## Band gap, electron affinity and ionisation energy of films with (11-20) faces that contain nitrogen

The 15 films with (11-20) faces that contain nitrogen in the following table were each treated with LAK in VASP, and the table shows the calculated band gap, electron affinity and ionisation energy. The geometries come from an earlier relaxation with PBEsol.

| crystal | crystal structure | film | band gap (eV) | electron affinity (eV) | ionisation energy (eV) |
|---|---|---|---|---|---|
| Ca2HN(11-20) | P-3m1 | 10.4 Å | 0.850 | 1.891 | 2.74 |
| ScN(11-20) | P6_3/mmc | 5.5 Å | 1.179 | 2.224 | 3.40 |
| Sc5Al3In2N10(11-20) | – | 8 Å, In at the surface | 0.510 | 3.295 | 3.81 |
| ScAlN2(11-20) | – | 8 Å, Al at the surface | 1.156 | 2.671 | 3.83 |
| MgZnNF(11-20) | P-6m2 | 7.0 Å | 1.697 | 3.037 | 4.73 |
| B2PN(11-20) | R3m | 8.7 Å | 0.702 | 4.308 | 5.01 |
| MgGeN2(11-20) | P3m1 | 9.6 Å | 1.387 | 3.705 | 5.09 |
| AlBN2(11-20) | P3m1 | 7.1 Å | 2.824 | 2.330 | 5.15 |
| MgSnN2(11-20) | P3m1 | 6.8 Å | 0.851 | 4.574 | 5.43 |
| InAlN2(11-20) | R3m | 6.6 Å | 1.414 | 4.061 | 5.48 |
| InN(11-20) | wurtzite | 8.8 Å | 0.722 | 4.828 | 5.55 |
| AlGaPN(11-20) | P3m1 | 7.0 Å | 1.723 | 3.935 | 5.66 |
| Al2PN(11-20) | P3m1 | 3.5 Å | 3.051 | 2.932 | 5.98 |
| GaAlN2(11-20) | P3m1 | 9.4 Å | 2.896 | 3.187 | 6.08 |
| AlN(11-20) | wurtzite | 9.3 Å | 3.553 | 2.570 | 6.12 |

AlN(11-20) has the largest band gap in the table, at 3.553 eV, whereas the smallest band gap belongs to Sc5Al3In2N10(11-20), at 0.510 eV. On the whole, the ionisation energy is higher where the band gap is larger. MgZnNF(11-20) and InN(11-20) go against this tendency. The band gap is larger for MgZnNF(11-20) (1.697 eV) than for InN(11-20) (0.722 eV), whereas the ionisation energy of MgZnNF(11-20), 4.73 eV, is lower than that of InN(11-20), 5.55 eV. For the 8 crystals that contain aluminium, the mean band gap comes to 2.141 eV. For all other crystals it is 1.055 eV.